For 15 gallium-doped crystals, the table reports the substitution energy and density of states near the Fermi level. All entries come from PBE calculations that we run in the unnamed code.

| crystal | crystal structure | defect | substitution energy (eV) | DOS within 0.4 eV of the Fermi level (states/eV per atom) |
|---|---|---|---|---|
| ZrSi2 | Fddd | Ga-doped, cell of 36 atoms | 0.461 | 0.382 |
| Al4Cu3 | C2/m | Ga-doped, cell of 35 atoms | 0.186 | 0.340 |
| NiSi2 | fluorite | Ga-doped, cell of 24 atoms | −0.133 | 0.271 |
| Ge | R-3 | Ga-doped, cell of 32 atoms | 0.081 | 0.169 |
| In3Ni2 | P-3m1 | Ga-doped, cell of 30 atoms | −0.348 | 0.356 |
| Ti3NbSi2Ge2 | Pm | Ga-doped, cell of 32 atoms | 0.337 | 0.613 |
| MnZn | CsCl type | Ga-doped, cell of 32 atoms | −0.146 | 0.648 |
| Co4NiSi10 | R-3m | Ga-doped, cell of 45 atoms | 0.393 | 0.311 |
| CuPdSi2Ge2 | R3m | Ga-doped, cell of 24 atoms | −0.617 | 0.344 |
| TiSiGe | F222 | Ga-doped, cell of 36 atoms | 0.148 | 0.399 |
| NbAl10Mo | R-3 | Ga-doped, cell of 48 atoms | 0.268 | 0.233 |
| PtSb2 | Pa-3 | Ga-doped, cell of 48 atoms | 0.529 | 0.251 |
| In2Ni3S2 | R-3m | Ga-doped, cell of 28 atoms | 0.180 | 0.497 |
| NiSi | Pnma | Ga-doped, cell of 32 atoms | 0.235 | 0.289 |
| MgAlAu2 | P6_3/mmc | Ga-doped, cell of 32 atoms | 0.321 | 0.227 |

Across the table, the density of states near the Fermi level gives no clear indication of the substitution energy.

Defect energies refer to neutral defects, with atoms exchanged with the pure elements.